# Results for crystals of space group Pmm2 that contain nitrogen: band gap and lattice parameter b

The table lists the band gap and lattice parameter b of 6 crystals of space group Pmm2 that contain nitrogen, calculated with rev-vdW-DF2 in Quantum ESPRESSO.

| crystal | band gap (eV) | b (Å) |
|---|---|---|
| B5Sb3N8 | 0.00 | 5.8650 |
| InB3As2N2 | 0.00 | 6.1229 |
| In2B2PN3 | 0.00 | 6.3724 |
| GaB3As2N2 | 0.28 | 6.3851 |
| AlB3As2N2 | 0.34 | 6.3019 |
| B2PN | 1.32 | 7.0072 |

With only one element exchanged down its group, the band gap drops step by step: AlB3As2N2 0.34 eV, GaB3As2N2 0.28 eV, InB3As2N2 0.00 eV. Crystals with a larger lattice parameter b mostly have a larger band gap as well. The tendency does not hold between In2B2PN3 and AlB3As2N2: the lattice parameter b is 6.3724 Å for In2B2PN3 and 6.3019 Å for AlB3As2N2, but the band gap is 0.00 eV for In2B2PN3 and 0.34 eV for AlB3As2N2, so In2B2PN3 has the smaller band gap.